### Comparing point defects in crystals that contain selenium by gap between filled and empty levels and maximum atomic spin moment

Each of the 7 point defects in crystals that contain selenium in this table comes with its gap between filled and empty levels and maximum atomic spin moment, as calculated with HSE06+D3(BJ) in VASP. These calculations start from structures that had already been relaxed with another method, r2SCAN+D3(BJ).

| crystal | crystal structure | defect | gap between filled and empty levels (eV) | max. spin moment of an atom (μB) |
|---|---|---|---|---|
| Mo2TeSe3 | P-6m2 | Br-doped, cell of 36 atoms | 0.00 | 0.184 |
| GaSe | P-6m2 | Co-doped, cell of 32 atoms | 0.35 | 2.263 |
| MoSe2 | P6_3/mmc | 25% V | 0.38 | 1.204 |
| AlSe | P6_3mc | As-doped, cell of 48 atoms | 0.41 | 0.236 |
| HgSe | P3_221 | Bi-doped, cell of 24 atoms | 0.48 | 0.318 |
| InBi3Se6 | Cm | Si-doped, cell of 30 atoms | 0.59 | 0.216 |
| InSe | P6_3/mmc | Ta-doped, cell of 32 atoms | 0.60 | 1.212 |

Ta-doped InSe has the largest gap between filled and empty levels in the table, at 0.60 eV, and Br-doped Mo2TeSe3 the smallest, at 0.00 eV. There is no clear trend linking maximum atomic spin moment and gap between filled and empty levels among these crystals.